In the following table, 8 crystals of space group I-42m that contain oxygen are compared by their band gaps, as calculated with WC in SIESTA. The crystal structures were relaxed beforehand with PBEsol. As a quantity determined by the formula, the mean atomic mass is not among the calculated results.

| crystal | band gap (eV) | mean atomic mass (u) |
|---|---|---|
| SrTiAl2O6 | 1.399 | 29 |
| SrZrAl2O6 | 2.796 | 33 |
| LaAl2FeO6 | 0.581 | 34 |
| SrHfAl2O6 | 3.220 | 42 |
| BaHfAl2O6 | 3.417 | 47 |
| SrTi2PbO6 | 1.849 | 49 |
| BaSrHf2O6 | 3.850 | 68 |
| SrHf2PbO6 | 3.411 | 75 |

There is a general tendency for the band gap to be larger when the mean atomic mass is higher. Compared with SrHfAl2O6, SrTi2PbO6 has a higher mean atomic mass (49 u versus 42 u) but a smaller band gap (1.849 eV versus 3.220 eV), contrary to the general pattern. For the series SrTiAl2O6 1.399 eV, SrZrAl2O6 2.796 eV, SrHfAl2O6 3.220 eV, whose members differ only in one element taken from successive periods of the same group, the band gap increases at every step.